# Calculated mean nearest-neighbour distance and density of crystals that contain nickel

We calculate the mean nearest-neighbour distance and density of 12 crystals that contain nickel. We use PET-MAD-S 1.6 and run the calculations in UPET. The table below shows the results. The formula fixes the mean atomic mass. The calculations do not produce it.

| crystal | structure | mean atomic mass (u) | mean nearest-neighbour distance (Å) | density (g/cm³) |
|---|---|---|---|---|
| NiS | R3m | 45.4 | 2.2461 | 5.5 |
| AlNi | R-3m | 42.8 | 2.4731 | 5.8 |
| Ni3IrSi8 | R-3m | 49.4 | 2.3373 | 6.1 |
| In2Ni3S2 | R-3m | 67.1 | 2.3101 | 6.9 |
| Ni3Se2 | R32 | 66.8 | 2.3551 | 7.5 |
| Nb2VNi | Ama2 | 73.9 | 2.5128 | 8.1 |
| In6Ni3Ag | P3m1 | 97.3 | 2.6265 | 8.7 |
| YNiBi | half-Heusler | 118.9 | 2.7950 | 8.8 |
| Hf2Ni3Si4 | Cmce | 71.7 | 2.4024 | 9.0 |
| NiRu | R-3m | 79.9 | 2.5660 | 11.0 |
| Hf2NiPtGe2 | P-4m2 | 126.0 | 2.5593 | 11.7 |
| Hf2Ni2Sn | P4/mbm | 118.6 | 2.6265 | 11.8 |

As a rule, a higher mean atomic mass comes with a larger mean nearest-neighbour distance. The rule is a tendency, not a law. An exception is In2Ni3S2 against AlNi: In2Ni3S2 has the higher mean atomic mass of the two (67.1 u against 42.8 u), yet its mean nearest-neighbour distance of 2.3101 Å is smaller than that of AlNi (2.4731 Å).